Below are calculated band gap and ionisation energy for 9 films that contain zinc. The calculations used vdW-DF-cx and ran in SIESTA. Before these calculations, the structures had been relaxed with PBE.

| crystal | crystal structure | film | band gap (eV) | ionisation energy (eV) |
|---|---|---|---|---|
| Ca2MgZn3Sb4(10-11) | – | 14 Å, Mg at the surface | 0.6 | 3.3 |
| Zn2CdHgS4(11-20) | P3m1 | 10.0 Å | 1.7 | 5.7 |
| MgZn4CdO6(010) | Cm | 10.0 Å | 1.5 | 6.4 |
| ZnSiN2(11-20) | R3m | 9.2 Å | 1.2 | 5.3 |
| Ca2Zn3SnSb4(10-11) | – | 14 Å, Sn at the surface | 0.5 | 3.6 |
| CaZn2Sb2(10-11) | – | 14 Å, Zn at the surface | 0.4 | 3.9 |
| ZnBe3Te2S2(11-20) | R3m | 3.8 Å | 3.3 | 6.1 |
| Ca2Zn3CdSb4(10-11) | – | 14 Å, Cd at the surface | 0.5 | 3.9 |
| Mg4ZnS5(100) | C2/m | 5.3 Å | 1.6 | 5.0 |

At the top for band gap stands ZnBe3Te2S2(11-20), with 3.3 eV. At the bottom stands CaZn2Sb2(10-11), with 0.4 eV. In most cases, the crystal with the higher ionisation energy also has the larger band gap. Not every crystal fits. CaZn2Sb2(10-11) has a higher ionisation energy than Ca2MgZn3Sb4(10-11), 3.9 eV against 3.3 eV. Yet its band gap is smaller, 0.4 eV against 0.6 eV. On average, the band gap is 2.2 eV for the 3 crystals that contain sulfur, and 0.8 eV for the others.